## Overview of density and volume per atom in crystals of space group I-4m2

This table collects calculated density and volume per atom for 13 crystals of space group I-4m2, obtained with PBE in the unnamed plane-wave code. Values of mean atomic mass follow from each formula and are not outputs of the calculations.

| crystal | mean atomic mass (u) | density (g/cm³) | volume per atom (Å³) |
|---|---|---|---|
| Ga2InN3 | 49.38 | 6.26 | 13.1 |
| Be3S5 | 23.42 | 2.23 | 17.4 |
| Ga8H | 62.09 | 5.88 | 17.5 |
| Ga5As2P3 | 59.14 | 4.47 | 22.0 |
| P | 30.97 | 2.30 | 22.4 |
| NiGe3O4 | 42.57 | 3.15 | 22.5 |
| Ga2InP3 | 57.86 | 4.25 | 22.6 |
| ZnBe2Te3 | 77.70 | 5.19 | 24.9 |
| Ga2InAs3 | 79.84 | 5.18 | 25.6 |
| CdHg2S3 | 101.63 | 6.35 | 26.6 |
| KGe3 | 64.25 | 4.00 | 26.6 |
| Al2InSb3 | 89.01 | 4.60 | 32.1 |
| AlIn2Sb3 | 103.65 | 5.03 | 34.2 |

The largest volume per atom in the table belongs to AlIn2Sb3 (34.2 Å³), the smallest to Ga2InN3 (13.1 Å³). As a tendency, the mean atomic mass grows with the volume per atom across these crystals. Compare NiGe3O4 and Ga8H: the volume per atom is 22.5 Å³ for NiGe3O4 and 17.5 Å³ for Ga8H, yet the mean atomic mass of NiGe3O4, 42.57 u, is lower than that of Ga8H, 62.09 u. Replacing one element by the next in its group raises the volume per atom at each step: Ga2InN3 13.1 Å³, Ga2InP3 22.6 Å³, Ga2InAs3 25.6 Å³. A mean volume per atom of 20.2 Å³ holds for the 5 crystals that contain gallium, and a mean of 25.8 Å³ for all others.